For 8 crystals of space group I4/mmm we calculated the transverse speed of sound and density of states near the Fermi level with PBE, using GPAW 26.7.0, and collected the results in the table below. The column with the mean atomic mass was not calculated. It is simply worked out from the chemical formula.

| crystal | transverse speed of sound (km/s) | mean atomic mass (u) | DOS within 0.2 eV of the Fermi level (states/eV per atom) |
|---|---|---|---|
| Sn | 0.99 | 119 | 0.5 |
| TaSi2 | 3.99 | 79 | 0.3 |
| TaMo2 | 2.96 | 124 | 0.4 |
| TiAl2 | 3.13 | 34 | 0.5 |
| Ni | 2.99 | 59 | 1.4 |
| TaAl3 | 3.90 | 65 | 0.2 |
| LiAl3 | 3.99 | 22 | 0.3 |
| NbMo2 | 3.21 | 95 | 0.5 |

Of the crystals in the table, 3 contain aluminium. Their transverse speed of sound averages 3.67 km/s, while the other crystals average 2.83 km/s. Across the table, a higher density of states near the Fermi level tends to go with a lower transverse speed of sound. Compare TiAl2 with TaMo2. Although TiAl2 has the higher density of states near the Fermi level (0.5 states/eV per atom, against 0.4 states/eV per atom), its transverse speed of sound of 3.13 km/s is higher than the 2.96 km/s of TaMo2. Likewise, the density of states near the Fermi level of Ni (1.4 states/eV per atom) is higher than the density of states near the Fermi level of Sn (0.5 states/eV per atom), whereas the transverse speed of sound of Ni (2.99 km/s) is higher than that of Sn (0.99 km/s).